For 9 crystals that contain hafnium, the table reports the volume per atom and density of states near the Fermi level as calculated with PBEsol in VASP. The mean atomic mass listed here derives from the formula and needs no calculation.

```json
[
  {"crystal": "HfZn2Ga (P4/mmm)", "volume per atom (Å³)": 15.73, "DOS within 0.2 eV of the Fermi level (states/eV per atom)": 0.28, "mean atomic mass (u)": 95},
  {"crystal": "Hf2Si (I4/mcm)", "volume per atom (Å³)": 18.14, "DOS within 0.2 eV of the Fermi level (states/eV per atom)": 0.42, "mean atomic mass (u)": 128},
  {"crystal": "ScHfIr4 (F-43m)", "volume per atom (Å³)": 16.35, "DOS within 0.2 eV of the Fermi level (states/eV per atom)": 0.69, "mean atomic mass (u)": 165},
  {"crystal": "ZrHfNb2N4 (P2/m)", "volume per atom (Å³)": 11.01, "DOS within 0.2 eV of the Fermi level (states/eV per atom)": 0.35, "mean atomic mass (u)": 64},
  {"crystal": "Hf4Sn3 (P6/mmm)", "volume per atom (Å³)": 21.44, "DOS within 0.2 eV of the Fermi level (states/eV per atom)": 0.57, "mean atomic mass (u)": 153},
  {"crystal": "HfTi2V2N5 (R-3m)", "volume per atom (Å³)": 9.39, "DOS within 0.2 eV of the Fermi level (states/eV per atom)": 0.50, "mean atomic mass (u)": 45},
  {"crystal": "BaHfCoO4 (I4mm)", "volume per atom (Å³)": 12.93, "DOS within 0.2 eV of the Fermi level (states/eV per atom)": 0.38, "mean atomic mass (u)": 63},
  {"crystal": "Hf3S4 (C2/m)", "volume per atom (Å³)": 18.92, "DOS within 0.2 eV of the Fermi level (states/eV per atom)": 0.36, "mean atomic mass (u)": 95},
  {"crystal": "HfMo (WC type)", "volume per atom (Å³)": 18.44, "DOS within 0.2 eV of the Fermi level (states/eV per atom)": 0.87, "mean atomic mass (u)": 137}
]
```

In most pairs of crystals, the one with the larger volume per atom also has the higher mean atomic mass. Against the trend, the mean atomic mass of Hf3S4 is lower than that of ScHfIr4, 95 u against 165 u, although its volume per atom is larger, 18.92 Å³ against 16.35 Å³. At 21.44 Å³, the volume per atom of Hf4Sn3 is the largest in the table. The smallest volume per atom belongs to HfTi2V2N5, with 9.39 Å³.